This section reports calculated values of the elastic constant C33, elastic constant C11 and maximum zone-centre phonon frequency without LO shift for 11 crystals of space group P3m1. All calculations were carried out in SevenNet at the SevenNet-l3i5 level.

| crystal | C33 (GPa) | C11 (GPa) | max. phonon at Γ, no LO shift (cm⁻¹) |
|---|---|---|---|
| Al2BSb2As | 119.21 | 65.0 | 380 |
| Ga2InAs2N | 149.84 | 68.2 | 475 |
| GaCuSO | 140.89 | 81.5 | 376 |
| In6As5P | 88.13 | 82.7 | 311 |
| In4AsP3 | 100.52 | 98.0 | 329 |
| Al2InAs3 | 106.00 | 102.0 | 340 |
| EuSiN2 | 159.64 | 143.6 | 926 |
| Si2SnPbC2 | 123.43 | 157.8 | 803 |
| CoNiRuSi6 | 225.04 | 186.9 | 406 |
| Ce2LuYO6 | 134.12 | 200.4 | 461 |
| MoSi2C3 | 357.66 | 338.6 | 858 |

In general, the elastic constant C33 is higher where the maximum zone-centre phonon frequency without LO shift is higher. The trend does not hold for all pairs. The maximum zone-centre phonon frequency without LO shift of Si2SnPbC2 is higher than that of CoNiRuSi6 (803 cm⁻¹ against 406 cm⁻¹), but its elastic constant C33 is lower (123.43 GPa against 225.04 GPa). Averaged over the 4 crystals that contain silicon, the elastic constant C33 is 216.44 GPa. The average for the other crystals is 119.82 GPa. Among the entries, MoSi2C3 has the highest elastic constant C33, at 357.66 GPa, and In6As5P has the lowest elastic constant C33, at 88.13 GPa. Not all of these crystals need exist in practice. Calculations of this kind cannot show whether they can be made, and some exist only on paper.